We calculated the gap between filled and empty levels, maximum atomic spin moment and distance to the site's neighbours of 10 titanium-doped crystals. The method was r2SCAN+D3(BJ), and the program was the unnamed code. The results are in the table.

| crystal | crystal structure | defect | gap between filled and empty levels (eV) | max. spin moment of an atom (μB) | mean distance to neighbours (Å) |
|---|---|---|---|---|---|
| Ba2LaTaO6 | R-3 | Ti-doped, cell of 40 atoms | 0.000 | 0.1 | 1.97 |
| K3TaO8 | I-42m | Ti-doped, cell of 48 atoms | 0.114 | 0.1 | 1.99 |
| Mg3Nb6O11 | P-3m1 | Ti-doped, cell of 40 atoms | 0.000 | 0.2 | 2.07 |
| In2Si2O7 | C2/m | Ti-doped, cell of 44 atoms | 0.452 | 0.8 | 2.08 |
| ZnS | P6_3mc | Ti-doped, cell of 48 atoms | 0.687 | 1.5 | 2.42 |
| Al2PBrCl2 | P2/m | Ti-doped, cell of 24 atoms | 0.761 | 0.8 | 2.43 |
| InBi3Se6 | Cm | Ti-doped, cell of 30 atoms | 0.330 | 0.9 | 2.68 |
| ZnTe | zinc blende | Ti-doped, cell of 32 atoms | 1.085 | 1.6 | 2.74 |
| Sb2TeSe2 | R3m | Ti-doped, cell of 35 atoms | 0.150 | 0.9 | 2.76 |
| Bi3SbTe3Se3 | Cm | Ti-doped, cell of 30 atoms | 0.351 | 0.8 | 2.78 |

We saw a tendency in the table. Where the gap between filled and empty levels was larger, the maximum atomic spin moment was mostly larger too. The tendency failed for Ti-doped In2Si2O7 and Ti-doped Sb2TeSe2. Ti-doped In2Si2O7 had a larger gap between filled and empty levels (0.452 eV against 0.150 eV). But its maximum atomic spin moment of 0.8 μB was smaller than the 0.9 μB of Ti-doped Sb2TeSe2. The 4 crystals that contain oxygen had a mean gap between filled and empty levels of 0.142 eV. The others averaged 0.561 eV.